**Computed values for crystals that contain cadmium: effective electron mass and mean nearest-neighbour distance**

For each of 16 crystals that contain cadmium, the table gives the effective electron mass and mean nearest-neighbour distance as calculated with PBEsol in ABINIT.

```
crystal	electron mass (mₑ)	mean nearest-neighbour distance (Å)
Hf2ZnCdO6 (R3)	0.411	2.05
ZnAl4CdO8 (F-43m)	0.331	1.94
MgGa4CdO8 (F-43m)	0.243	2.01
AlGaCdS4 (I-4)	0.231	2.31
MgCdGeSnO6 (R3)	0.230	1.97
ZnGa4CdO8 (F-43m)	0.220	2.00
ZnCdGe2O6 (R3)	0.213	1.93
Mg2ZnCdS4 (P3m1)	0.196	2.41
MgCdSeS (P3m1)	0.160	2.50
Cd2GeSnO6 (R3)	0.158	1.98
CdZnS2 (R3m)	0.138	2.37
Mg2ZnCdSe4 (P3m1)	0.124	2.53
MgCdSe2 (P3m1)	0.122	2.59
CdS (zinc blende)	0.111	2.52
ZnCdSe2 (R3m)	0.066	2.49
CdTe (zinc blende)	0.054	2.81
```

On the whole, a larger effective electron mass goes with a smaller mean nearest-neighbour distance. Hf2ZnCdO6 is an exception: its effective electron mass is larger than that of ZnCdGe2O6 (0.411 mₑ against 0.213 mₑ), yet its mean nearest-neighbour distance is larger (2.05 Å against 1.93 Å). The mean effective electron mass is 0.258 mₑ for the 7 crystals that contain oxygen and 0.134 mₑ for the remainder.